Point defects in crystals that contain tantalum: maximum shift of a host atom and outward shift of the neighbours

The workflow computed maximum shift of a host atom and outward shift of the neighbours for 9 point defects in crystals that contain tantalum. It used SevenNet-l3i5 as the method and SevenNet as the program. The results are collected in the following table.

| crystal | crystal structure | defect | max. shift of a host atom (Å) | mean outward shift of neighbours (Å) |
|---|---|---|---|---|
| TaNbCo6 | Fm-3m | Ta vacancy, cell of 31 atoms | 0.075 | −0.07 |
| TaNbAl6 | P4/mmm | Al vacancy (next to 8 Al and 4 Ta), cell of 31 atoms | 0.029 | −0.02 |
| TaNbO5 | Pm | Nb-on-Ta antisite, cell of 28 atoms | 0.046 | 0.01 |
| YTaO4 | P2/c | O vacancy (3-fold site), cell of 23 atoms | 0.083 | 0.02 |
| Ta2VC3 | P-3m1 | V vacancy, cell of 23 atoms | 0.066 | 0.07 |
| Ta3Nb2C5 | R-3m | Ta vacancy (site 2 of 2), cell of 39 atoms | 0.079 | 0.07 |
| TaAlO4 | C2/m | Al vacancy, cell of 35 atoms | 0.235 | 0.15 |
| TaNb3O8 | Cmmm | Nb vacancy (site 1 of 2), cell of 23 atoms | 0.323 | 0.16 |
| TaVAl2O8 | Cm | O vacancy (site 5 of 8), cell of 35 atoms | 0.523 | 0.38 |

As a rule, the maximum shift of a host atom is larger in crystals whose outward shift of the neighbours is larger. The Nb-on-Ta antisite in TaNbO5 and the Ta vacancy in TaNbCo6 are an example of an exception. Although the outward shift of the neighbours of the Nb-on-Ta antisite in TaNbO5 is larger, at 0.01 Å against −0.07 Å, its maximum shift of a host atom is smaller, at 0.046 Å against 0.075 Å. Consider the 5 crystals that contain oxygen. Their outward shift of the neighbours averages 0.14 Å. The remaining crystals average 0.01 Å. Of all crystals in the table, the O vacancy in TaVAl2O8 has the largest outward shift of the neighbours, with 0.38 Å. The Ta vacancy in TaNbCo6 has the smallest, with −0.07 Å.